Calculated values of Poisson's ratio, bulk modulus, longitudinal speed of sound and transverse speed of sound are tabulated for 6 crystals of space group P-42_1m. The method is PET-OMat-S and the program UPET.

```
crystal       Poisson's ratio  bulk modulus (GPa)  longitudinal speed of sound (km/s)  transverse speed of sound (km/s)
Ag3Se2                  0.408                  53                                3.15                              1.24
NaGe5                   0.250                  46                                4.10                              2.37
MnCu2SnSe2S2            0.338                  59                                4.24                              2.10
HfTaO4                  0.330                 227                                6.01                              3.03
NaSi5                   0.227                  69                                7.29                              4.33
NbVO4                   0.322                 194                                7.76                              3.97
```

On the whole, the Poisson's ratio is lower where the transverse speed of sound is higher. HfTaO4 and NaGe5 go against this: HfTaO4 has the higher transverse speed of sound (3.03 km/s against 2.37 km/s), yet its Poisson's ratio is higher (0.330 against 0.250). The extremes of Poisson's ratio are Ag3Se2 with 0.408 and NaSi5 with 0.227.